The table below lists the volume per atom, bulk modulus and formation energy of 13 crystals that contain scandium, all calculated with PBE in GPAW.

\begin{tabular}{lrrr}
\hline
crystal & volume per atom (Å³) & bulk modulus (GPa) & formation energy (eV/atom) \\
\hline
ScBN2 (P4/mmm) & 9.350 & 196.3 & 0.1158 \\
ScAlO3 (R3c) & 10.083 & 181.7 & -3.1999 \\
ScGaInN3 (P3m1) & 11.403 & 191.4 & -0.4884 \\
YScGaN3 (P3m1) & 11.928 & 185.1 & -1.1335 \\
Sc2SeO2 (I4/mmm) & 14.990 & 97.7 & -2.8739 \\
ScZnInC2 (P-4m2) & 15.607 & 91.7 & 0.4895 \\
ScF3 (ReO3 type) & 16.717 & 92.2 & -3.9708 \\
Sc3PbC (Pm-3m) & 18.917 & 97.7 & -0.7277 \\
ScAg (CsCl type) & 20.263 & 81.3 & -0.2949 \\
ScSe (rock salt) & 20.442 & 82.7 & -1.5998 \\
LiScSn (half-Heusler) & 21.113 & 52.6 & -0.3516 \\
Cs2ScInF6 (Fm-3m) & 21.178 & 30.9 & -3.0571 \\
Sc2PBr3 (P4/mmm) & 25.596 & 54.4 & -1.3465 \\
\hline
\end{tabular}

As for the bulk modulus, the two ends of the range are marked by ScBN2 with 196.3 GPa and by Cs2ScInF6 with 30.9 GPa. Crystals with a higher bulk modulus tend to have a smaller volume per atom. You can see an exception in Sc3PbC and ScZnInC2: Sc3PbC has the higher bulk modulus of the two, 97.7 GPa compared with 91.7 GPa, and still its volume per atom (18.917 Å³) is larger than that of ScZnInC2 (15.607 Å³). Averaged over the 3 crystals that contain nitrogen, the bulk modulus comes to 190.9 GPa, compared with 86.3 GPa for the rest of the table.

Whether all of these crystals can be made is not something these calculations reveal, and some exist only on paper.